Longitudinal speed of sound, elastic constant C33 and minimum direct gap computed for crystals of two elements

The table below lists the longitudinal speed of sound, elastic constant C33 and minimum direct gap of 11 crystals of two elements, calculated with HSE06 in the unnamed code.

```
crystal         longitudinal speed of sound (km/s)  C33 (GPa)  minimum direct gap (eV)
Y2S3 (P-3m1)                                   4.9       82.8                    3.042
TiO2 (rutile)                                  9.8      541.3                    3.440
CO2 (I-42d)                                   10.4      341.5                   10.424
SiO2 (I-42d)                                   5.7       91.7                    7.596
ZnS (wurtzite)                                 5.4      143.1                    3.349
NbO2 (I4_1/a)                                  8.0      410.4                    1.605
ZnO (wurtzite)                                 6.1      218.6                    2.508
ZnS (R3m)                                      5.5      141.7                    3.325
GeO2 (I-42d)                                   4.0       56.9                    5.991
La2Se3 (P-3m1)                                 3.6       52.3                    2.590
SnO2 (I-42d)                                   2.8       22.1                    4.136
```

Reading down the longitudinal speed of sound column, the highest value is that of CO2, 10.4 km/s, and the lowest value is that of SnO2, 2.8 km/s. A higher longitudinal speed of sound mostly goes with a higher elastic constant C33 in this table. The trend does not hold for every pair. SiO2 has the higher longitudinal speed of sound (5.7 km/s against 5.4 km/s), yet its elastic constant C33 is lower than that of ZnS (wurtzite) (91.7 GPa against 143.1 GPa).